The table below lists band gap, electron affinity and ionisation energy for 10 films with (100) faces, all calculated with r2SCAN in GPAW 26.7.0.

\begin{tabular}{lrrrrr}
\hline
crystal & crystal structure & film & band gap (eV) & electron affinity (eV) & ionisation energy (eV) \\
\hline
GeSnO4(100) & I-4m2 & 5.8 Å & 1.8 & 4.821 & 6.601 \\
Zn2CdSeS2(100) & I-4m2 & 7.9 Å & 2.3 & 3.815 & 6.085 \\
ZnSn2O3(100) & C2/m & 4.4 Å & 1.0 & 3.799 & 4.749 \\
Ge(100) & P4\_32\_12 & 8.9 Å, H-capped & 1.4 & 3.753 & 5.141 \\
Si2Sn(100) & I-4m2 & 4.1 Å, H-capped & 1.6 & 3.369 & 4.949 \\
SiGe(100) & Ama2 & 5.9 Å, H-capped & 1.7 & 3.153 & 4.854 \\
Si5Ge(100) & Imm2 & 3.9 Å, H-capped & 2.3 & 2.861 & 5.208 \\
LiC(100) & Immm & 10.9 Å & 3.7 & 2.541 & 6.248 \\
SiO2(100) & I4\_1/amd & 5.3 Å & 5.0 & 2.156 & 7.121 \\
KHF2(100) & I4/mcm & 13.7 Å & 7.8 & 0.838 & 8.659 \\
\hline
\end{tabular}

Looking at the band gap, KHF2(100) sits at the top with 7.8 eV, while ZnSn2O3(100) is at the bottom with 1.0 eV. As a rule, crystals with a higher ionisation energy here also have a larger band gap, though not every pair follows it.

The tendency does not hold for Ge(100) and SiGe(100). The ionisation energy is 5.141 eV for Ge(100) and 4.854 eV for SiGe(100), while the band gap is 1.4 eV and 1.7 eV respectively, so the band gap of Ge(100) is smaller. Averaged over the 3 crystals that contain tin, the band gap is 1.5 eV, compared with 3.5 eV for the rest.